## Sheets that contain bromine and their mean nearest-neighbour distance, layer spacing and minimum direct gap

The table below lists mean nearest-neighbour distance, layer spacing and minimum direct gap for 18 sheets that contain bromine, all calculated with PBE+D3(BJ) in VASP.

| crystal | form | mean nearest-neighbour distance (Å) | layer spacing (Å) | minimum direct gap (eV) |
|---|---|---|---|---|
| CdGeBr6 | 3 layers | 2.55 | 6.13 | 1.383 |
| LiCuBr2 | 2 layers | 2.48 | 5.32 | 2.163 |
| Re3Te2Se2Br | 2 layers | 2.57 | 8.79 | 0.861 |
| Hf2IBrN2 | parallel, I over Hf | 2.41 | 10.08 | 1.866 |
| AuBr | 4 layers | 2.49 | 6.21 | 1.576 |
| ScVAs2Br2 | 2 layers | 2.51 | 6.15 | 0.539 |
| Zr2BrN2Cl | 2 layers | 2.36 | 9.47 | 1.807 |
| Ti2BrN2F | 2 layers | 2.10 | 7.14 | 0.188 |
| CdBr2 | 2 layers | 2.80 | 6.35 | 3.043 |
| GaCuBr4 | 3 layers | 2.55 | 6.11 | 0.354 |
| Hf2BrN2Cl | 3 layers | 2.34 | 9.46 | 1.928 |
| LuScBr2O2 | 2 layers | 2.43 | 8.32 | 3.203 |
| SbBr3 | 4 layers | 2.76 | 6.36 | 2.331 |
| HfTiAs2Br2 | 2 layers | 2.59 | 6.18 | 0.623 |
| Sb2S2IBr | 2 layers | 2.67 | 8.34 | 1.667 |
| ZrAsBr | parallel, As over Br | 2.69 | 6.75 | 1.252 |
| MgBr2 | 4 layers | 2.67 | 6.26 | 4.577 |
| In2BrClO2 | 2 layers | 2.31 | 8.44 | 2.168 |

The minimum direct gap gives little guide to the layer spacing here. In this set the minimum direct gap is largest for MgBr2 (4.577 eV) and smallest for Ti2BrN2F (0.188 eV).